Work function and density of states near the Fermi level for films with (010) faces

Listed below are 7 films with (010) faces with their work function and density of states near the Fermi level. All values were calculated with PBE, using GPAW 26.7.0. Before these calculations, each structure was relaxed using PBEsol.

```
crystal       crystal structure    film  work function (eV)  DOS within 0.2 eV of the Fermi level (states/eV per atom)
BaSr(010)                  Cmmm   6.7 Å                 2.5                                                      1.401
Zr2GaBi(010)               Amm2   5.9 Å                 3.8                                                      1.095
VW2Si6(010)                C2/m   9.0 Å                 4.3                                                      0.639
AuSe(010)                  C2/m   5.6 Å                 4.4                                                      0.445
CuAg2Sn(010)             P2_1/m   4.5 Å                 4.4                                                      0.432
CoCuSi2(010)             Pmn2_1  15.5 Å                 4.6                                                      0.407
Pt6Te5S(010)                 Cm  17.5 Å                 4.7                                                      0.440
```

A larger work function tends to go with a lower density of states near the Fermi level, though not in every case. One exception: Pt6Te5S(010) has a larger work function than CuAg2Sn(010), 4.7 eV against 4.4 eV, but a higher density of states near the Fermi level, 0.440 states/eV per atom against 0.432 states/eV per atom. At the top of the range in work function stands Pt6Te5S(010), with 4.7 eV. At the bottom stands BaSr(010), with 2.5 eV.